The densities shown below were computed for 7 crystals of space group Cmmm that contain hydrogen using PBE in the unnamed plane-wave code. The mean atomic mass listed in the table follows from the formula alone and was not computed.

| crystal | mean atomic mass (u) | density (g/cm³) |
|---|---|---|
| Bi2H3 | 84 | 7.5 |
| OsH2 | 64 | 13.9 |
| Sc3H2 | 27 | 3.1 |
| Mg8Si4H | 24 | 2.0 |
| FeCuH4 | 21 | 5.9 |
| MgH | 13 | 1.6 |
| AlH2 | 10 | 1.8 |

A higher density generally goes along with a higher mean atomic mass in this set. An example of an exception is provided by OsH2 and Bi2H3. The density is higher for OsH2 (13.9 g/cm³) than for Bi2H3 (7.5 g/cm³), but the mean atomic mass is lower for OsH2, at 64 u against 84 u. It may seem surprising that Bi2H3 is less dense than OsH2 while having heavier atoms. The explanation is the volume per atom: 18.7 Å³ for Bi2H3 against 7.6 Å³ for OsH2. As density equals mean atomic mass divided by volume per atom, the extra room settles the comparison.